## Results for films with (110) faces that contain cobalt: mean nearest-neighbour distance and maximum atomic spin moment

The table below lists the mean nearest-neighbour distance and maximum atomic spin moment of 13 films with (110) faces that contain cobalt, as calculated with PBEsol in VASP 6.6.1.

| crystal | crystal structure | film | mean nearest-neighbour distance (Å) | max. spin moment of an atom (μB) |
|---|---|---|---|---|
| CoNiSi2(110) | Pmm2 | 4.3 Å | 2.2873 | 0.00 |
| Ti4Co5Si6(110) | – | 9 Å, Ti at the surface | 2.2878 | 0.06 |
| CoWSi(110) | – | 8 Å, W at the surface | 2.3081 | 0.28 |
| InCo(110) | CsCl type | 17.4 Å | 2.6313 | 0.28 |
| AlCoAgRu(110) | – | 8 Å, Ru at the surface | 2.5131 | 1.61 |
| Co5Ni2(110) | – | 9 Å, Ni at the surface | 2.3859 | 1.67 |
| Co3IrRu(110) | I4mm | 3.7 Å | 2.3555 | 1.79 |
| Co2CuPt(110) | Pmmm | 6.3 Å | 2.4606 | 1.82 |
| AlFe2Co(110) | P4/mmm | 7.7 Å | 2.3888 | 2.41 |
| FeCo3(110) | Pmmm | 4.0 Å | 2.3729 | 2.68 |
| FeCoNi(110) | I4mm | 3.5 Å | 2.3556 | 2.83 |
| FeCo2Ge(110) | Heusler | 4.0 Å | 2.3534 | 2.85 |
| MnCo(110) | CsCl type | 9.9 Å | 2.3761 | 3.22 |

From these data, no systematic connection between maximum atomic spin moment and mean nearest-neighbour distance can be identified. At 2.6313 Å, the mean nearest-neighbour distance of InCo(110) is the largest in this set. That of CoNiSi2(110), at 2.2873 Å, is the smallest.